# Drude plasma energy and minimum optical phonon frequency of crystals of two elements

Here we list 6 crystals of two elements together with their Drude plasma energy and minimum optical phonon frequency. The values are results of PBE calculations that we run in GPAW.

```
crystal	Drude plasma energy (eV)	min. optical phonon at Γ (cm⁻¹)
ScGa3 (Cu3Au type)	6.93	128.55
RhIr (P4/mmm)	9.58	162.50
ZrB2 (P6/mmm)	4.34	450.60
TaNi2 (I4/mmm)	4.12	170.29
MoSi2 (I4/mmm)	2.32	268.80
NiMo (P4/mmm)	6.70	174.80
```

Most crystals that have a higher Drude plasma energy show a lower minimum optical phonon frequency. The tendency does not hold for RhIr and ScGa3. With 9.58 eV against 6.93 eV, RhIr has the higher Drude plasma energy, yet its minimum optical phonon frequency (162.50 cm⁻¹) is higher than that of ScGa3 (128.55 cm⁻¹). The table places ZrB2 at one end of the minimum optical phonon frequency range, with 450.60 cm⁻¹, and ScGa3 at the other, with 128.55 cm⁻¹.